Elastic constant C11, elastic constant C44, bulk modulus and formation energy in a set of crystals that contain tantalum

The table lists the elastic constant C11, elastic constant C44, bulk modulus and formation energy of 11 crystals that contain tantalum, calculated with PET-OMat-S in UPET.

```
crystal    structure  C11 (GPa)  C44 (GPa)  bulk modulus (GPa)  formation energy (eV/atom)
Ta3Ge          Pm-3n     274.21      64.66               180.4                      −0.163
TaWMoP3           R3     311.04     179.37               206.9                      −0.647
TaC           P6_3mc     295.66      57.83               217.1                      −0.103
TiTaRu2       P4/mmm     327.18      82.09               225.3                      −0.534
Ta3Mo5         Im-3m     372.12      61.93               229.8                      −0.146
ZrTa2N3          P-6     456.27     170.94               269.1                      −1.346
HfTaNb2C4        R3m     492.64     200.42               275.2                      −0.695
Ta6CN2         P-31m     407.02     139.74               279.3                      −0.843
TaNbCN          R-3m     482.53     134.17               292.8                      −0.814
TaN        rock salt     599.51      26.24               296.9                      −0.887
Ta2MoC3        P-3m1     524.29     214.18               314.7                      −0.380
```

As a tendency, the bulk modulus increases with the elastic constant C11, so crystals with a higher elastic constant C11 mostly show a higher bulk modulus. TaWMoP3 and TaC break the pattern. The elastic constant C11 is 311.04 GPa for TaWMoP3 and 295.66 GPa for TaC, yet the bulk modulus of TaWMoP3, 206.9 GPa, is lower than the 217.1 GPa of TaC. The highest elastic constant C11 belongs to TaN, at 599.51 GPa, while Ta3Ge has the lowest, at 274.21 GPa.

These calculations do not show whether all of these crystals can be made, and some of them exist only on paper.